## Crystals that contain oxygen and their calculated shear modulus, elastic constant C11 and refractive index

The shear modulus, elastic constant C11 and refractive index of 18 crystals that contain oxygen were calculated with PBEsol, using VASP, and are collected in the table. The mean atomic mass is not a result of the calculations but follows directly from the chemical formula.

| crystal | shear modulus (GPa) | C11 (GPa) | mean atomic mass (u) | long-wavelength refractive index |
|---|---|---|---|---|
| KO (P6_3/mmc) | 16.2 | 72.5 | 28 | 1.633 |
| TaNbV2O10 (P4) | 50.2 | 162.4 | 38 | 2.369 |
| ScAgO2 (R-3m) | 39.5 | 210.4 | 46 | 2.466 |
| ScGaCu2O4 (P-3m1) | 50.1 | 215.6 | 38 | 2.463 |
| LiNbO3 (R-3) | 39.9 | 219.8 | 30 | 2.122 |
| Al4CN2O (I-42m) | 99.0 | 240.0 | 20 | 2.262 |
| La2MoO6 (P-31m) | 41.2 | 241.0 | 52 | 2.543 |
| YTaO4 (I4_1/amd) | 42.5 | 242.2 | 56 | 1.988 |
| LuTaO4 (I4_1/amd) | 28.2 | 257.1 | 70 | 1.998 |
| LuVO4 (I4_1/amd) | 54.9 | 268.3 | 48 | 2.122 |
| Sr2ZrSnO6 (P4/mmm) | 93.2 | 283.4 | 48 | 2.087 |
| GeO2 (P4_2/mnm) | 133.4 | 296.0 | 35 | 2.099 |
| SrSn2PbO6 (P4/mmm) | 89.9 | 299.2 | 63 | 2.270 |
| SrSnO3 (cubic perovskite) | 94.0 | 306.8 | 51 | 2.075 |
| Sr2ZrPdO6 (Fm-3m) | 91.7 | 360.4 | 47 | 2.514 |
| Al6MoO12 (R-3) | 118.3 | 381.9 | 24 | 2.175 |
| ZrTiO4 (R-3m) | 99.1 | 387.5 | 34 | 2.808 |
| K2TaNbO6 (Fm-3m) | 123.8 | 434.8 | 45 | 2.447 |

For the majority of entries, a higher elastic constant C11 is accompanied by a higher shear modulus. Comparing LuTaO4 with TaNbV2O10 gives a counterexample. The elastic constant C11 of LuTaO4 (257.1 GPa) exceeds that of TaNbV2O10 (162.4 GPa), while the shear modulus of LuTaO4 (28.2 GPa) is lower than that of TaNbV2O10 (50.2 GPa).

Among the entries, the highest shear modulus belongs to GeO2, at 133.4 GPa, and the lowest to KO, at 16.2 GPa. Al4CN2O and La2MoO6 have nearly the same elastic constant C11 (240.0 GPa and 241.0 GPa), but their shear modulus differs clearly: 99.0 GPa against 41.2 GPa.